### Calculated longitudinal speed of sound, elastic constant C11, density and Poisson's ratio of crystals with the cubic perovskite structure that contain bromine

Listed below are the longitudinal speed of sound, elastic constant C11, density and Poisson's ratio of 6 crystals with the cubic perovskite structure that contain bromine. None of the values is taken from experiment: each was calculated with PBE, with VASP used for the runs.

| crystal | longitudinal speed of sound (km/s) | C11 (GPa) | density (g/cm³) | Poisson's ratio |
|---|---|---|---|---|
| RbSnBr3 | 2.87 | 44 | 3.65 | 0.3187 |
| RbHgBr3 | 2.65 | 39 | 4.85 | 0.3484 |
| CsPbBr3 | 2.57 | 43 | 4.49 | 0.3126 |
| RbGeBr3 | 3.17 | 49 | 3.83 | 0.2775 |
| CsTlBr3 | 2.35 | 28 | 4.73 | 0.3464 |
| RbPbBr3 | 2.63 | 44 | 4.14 | 0.3248 |

The highest longitudinal speed of sound in the table is found for RbGeBr3, at 3.17 km/s, and the lowest longitudinal speed of sound for CsTlBr3, at 2.35 km/s. As a rule, though not without exceptions, the longitudinal speed of sound is higher for those crystals whose elastic constant C11 is higher.

If CsPbBr3 is compared with RbHgBr3, the tendency is seen to be reversed. The elastic constant C11 of CsPbBr3 (43 GPa) is higher than that of RbHgBr3 (39 GPa), whereas its longitudinal speed of sound (2.57 km/s) is lower than that of RbHgBr3 (2.65 km/s). If one element is taken down its group as in RbGeBr3 3.17 km/s, RbSnBr3 2.87 km/s, RbPbBr3 2.63 km/s, each step is accompanied by a fall in longitudinal speed of sound.